Using MACE with MACE-MPA-0, the elastic constant C33, shear modulus and elastic constant C13 were computed for 7 crystals of space group P-4m2 that contain phosphorus. The table below summarises the results.

| crystal | C33 (GPa) | shear modulus (GPa) | C13 (GPa) |
|---|---|---|---|
| GaBP2 | 179.74 | 50.3 | 78.76 |
| Mg2PbP2 | 132.47 | 13.0 | 43.04 |
| ZnGeP2 | 102.87 | 32.0 | 56.65 |
| Al2SbP | 102.24 | 34.5 | 56.19 |
| Ga2SbP | 89.24 | 32.2 | 48.16 |
| Al2Ga2Sb3P | 88.00 | 28.3 | 47.83 |
| In2SbP | 62.51 | 19.1 | 40.88 |

The table showed a tendency for the shear modulus to be higher in crystals where the elastic constant C13 was higher. This tendency did not hold for Mg2PbP2 and In2SbP. Although Mg2PbP2 had the higher elastic constant C13 (43.04 GPa against 40.88 GPa), its shear modulus of 13.0 GPa was lower than the 19.1 GPa of In2SbP. Along the series Al2SbP 34.5 GPa, Ga2SbP 32.2 GPa, In2SbP 19.1 GPa, where one element was exchanged for its heavier neighbour in the group, the shear modulus fell throughout. The shear modulus ranged from 13.0 GPa for Mg2PbP2 to 50.3 GPa for GaBP2. The 3 crystals that contain gallium had a mean shear modulus of 36.9 GPa, compared with 24.6 GPa for the others.